For 11 point defects in crystals that contain sulfur, we calculated the change in volume per atom, substitution energy and distance to the site's neighbours with SevenNet-0 in SevenNet, and the results are listed in the table.

```json
[
  {"crystal": "BaAg2SnS4", "crystal structure": "I222", "defect": "Fe-doped, cell of 32 atoms", "change in volume (%)": -2.4, "substitution energy (eV)": 0.86, "mean distance to neighbours (Å)": 2.24},
  {"crystal": "ZnS", "crystal structure": "wurtzite", "defect": "Pt-doped, cell of 36 atoms", "change in volume (%)": 0.0, "substitution energy (eV)": 1.45, "mean distance to neighbours (Å)": 2.35},
  {"crystal": "Zn2CdS3", "crystal structure": "R3", "defect": "Li-doped, cell of 24 atoms", "change in volume (%)": 0.0, "substitution energy (eV)": -0.18, "mean distance to neighbours (Å)": 2.38},
  {"crystal": "GeS2", "crystal structure": "I-42d", "defect": "In-doped, cell of 48 atoms", "change in volume (%)": 1.0, "substitution energy (eV)": 0.28, "mean distance to neighbours (Å)": 2.49},
  {"crystal": "Zn6SeS5", "crystal structure": "P3m1", "defect": "Cl-doped, cell of 48 atoms", "change in volume (%)": 0.6, "substitution energy (eV)": 0.12, "mean distance to neighbours (Å)": 2.55},
  {"crystal": "InAgS2", "crystal structure": "I-42d", "defect": "Hg-doped, cell of 32 atoms", "change in volume (%)": 1.1, "substitution energy (eV)": 0.15, "mean distance to neighbours (Å)": 2.64},
  {"crystal": "Mg2ZnCdS4", "crystal structure": "I-42m", "defect": "Sb-doped, +1.2% biaxial strain in the (001) plane, cell of 32 atoms", "change in volume (%)": 2.6, "substitution energy (eV)": 2.00, "mean distance to neighbours (Å)": 2.69},
  {"crystal": "MgZn4Se4S", "crystal structure": "R3m", "defect": "Te-doped, cell of 30 atoms", "change in volume (%)": 1.5, "substitution energy (eV)": 0.94, "mean distance to neighbours (Å)": 2.69},
  {"crystal": "Cd6Se5S", "crystal structure": "R3", "defect": "Sb-doped, cell of 24 atoms", "change in volume (%)": 1.5, "substitution energy (eV)": 1.30, "mean distance to neighbours (Å)": 2.81},
  {"crystal": "Mg2SnPb3S6", "crystal structure": "P3m1", "defect": "Te-doped, cell of 36 atoms", "change in volume (%)": 1.7, "substitution energy (eV)": 0.69, "mean distance to neighbours (Å)": 3.13},
  {"crystal": "Pb2SeS", "crystal structure": "R-3m", "defect": "I-doped, cell of 28 atoms", "change in volume (%)": 2.4, "substitution energy (eV)": -0.10, "mean distance to neighbours (Å)": 3.34}
]
```

- The distance to the site's neighbours runs from 2.24 Å for Fe-doped BaAg2SnS4 up to 3.34 Å for I-doped Pb2SeS.
- On the whole, change in volume per atom and distance to the site's neighbours move in the same direction here. Crystals with a larger change in volume per atom mostly show a larger distance to the site's neighbours.
- The tendency does not hold everywhere. Take Sb-doped Mg2ZnCdS4 and Te-doped Mg2SnPb3S6: Sb-doped Mg2ZnCdS4 has the larger change in volume per atom, 2.6 % against 1.7 %, but its distance to the site's neighbours of 2.69 Å is smaller than the 3.13 Å of Te-doped Mg2SnPb3S6.
- If we split the table, the 4 crystals that contain selenium average 2.85 Å in distance to the site's neighbours, and the rest average 2.56 Å.

We consider only neutral defects, with energies given for exchange of atoms with the pure elements.